# Computed values of degree of spin polarisation near the Fermi level and net spin moment per atom in crystals that contain selenium

The workflow computed degree of spin polarisation near the Fermi level and net spin moment per atom for 9 crystals that contain selenium. It used optB88-vdW as the method and VASP as the program. The results are collected in the following table. The calculations start from structures that had already been relaxed with PBE+D3(BJ).

```
crystal    structure  degree of spin polarisation (%)  net moment per atom (μB)
VPtSe4          C2/m                            60.65                      0.20
VSnSe4          P2/m                            42.16                      0.12
VPtTe2Se2         Cm                            37.29                      0.16
VAsSe4         P-6m2                            26.37                      0.16
VPSe4          P-6m2                            18.31                      0.16
VBiSe4         P-6m2                            15.42                      0.16
ReWSeS3         P3m1                            15.05                      0.09
Re2TeSe3        P3m1                             6.90                      0.03
ReWSe2S2       P-6m2                             3.64                      0.05
```

As a rule, the degree of spin polarisation near the Fermi level is higher in crystals whose net spin moment per atom is larger. The tendency does not hold for every pair. For VPSe4, the net spin moment per atom is larger than for VSnSe4 (0.16 μB and 0.12 μB), but the degree of spin polarisation near the Fermi level is lower (18.31 % and 42.16 %). The mean degree of spin polarisation near the Fermi level is 8.53 % for the 3 crystals that contain rhenium and 33.37 % for all others.

Whether each crystal can be made is not determined by calculations of this kind. Some are known only on paper.